## Bulk modulus, shear modulus and effective hole mass of crystals of space group R-3m that contain oxygen

The bulk modulus, shear modulus and effective hole mass given below were computed for 9 crystals of space group R-3m that contain oxygen at the r2SCAN level, with the unnamed code used for all runs.

| crystal | bulk modulus (GPa) | shear modulus (GPa) | hole mass (mₑ) |
|---|---|---|---|
| RbKSn2O3 | 29.7 | 24 | 0.2 |
| ScAuO2 | 149.9 | 44 | 0.4 |
| AlGaAu2O4 | 186.9 | 68 | 0.4 |
| Cu3AgO2 | 84.6 | 9 | 0.6 |
| ScAgO2 | 136.6 | 40 | 0.7 |
| La4ZrHf3O14 | 174.0 | 93 | 0.8 |
| La4Zr3HfO14 | 171.2 | 91 | 0.9 |
| MgZnO2 | 178.8 | 92 | 1.2 |
| CuBiO2 | 109.4 | 20 | 1.3 |

The smallest effective hole mass is obtained for RbKSn2O3 (0.2 mₑ) and the largest effective hole mass for CuBiO2 (1.3 mₑ). No consistent tendency linking shear modulus to effective hole mass can be made out from these data.